### Computed values for crystals of space group P3m1: net spin moments per atom

The following table contains the net spin moments per atom of 7 crystals of space group P3m1. None of the values are measured. They were obtained from calculations with SCAN in VASP 6.6.1. All structures had first been relaxed using PBEsol, and these calculations start from the relaxed geometries. Unlike the other columns, the mean atomic mass is not calculated but is fixed by the chemical formula.

| crystal | net moment per atom (μB) | mean atomic mass (u) |
|---|---|---|
| CoCuPt | 0.71 | 106 |
| Co2Ni2PdPt | 0.97 | 89 |
| FeCoNi | 1.76 | 58 |
| FeMoBiP | 0.43 | 98 |
| CoNiCu | 0.82 | 60 |
| CoNiPt | 0.94 | 104 |
| MgZn2CuO4 | 0.13 | 35 |

The net spin moment per atom ranges from 0.13 μB for MgZn2CuO4 to 1.76 μB for FeCoNi. No clear connection between the net spin moment per atom and the mean atomic mass can be seen among these crystals. Grouping the table shows a difference in net spin moment per atom: a mean of 1.12 μB for the 4 crystals that contain nickel, and 0.42 μB for the rest.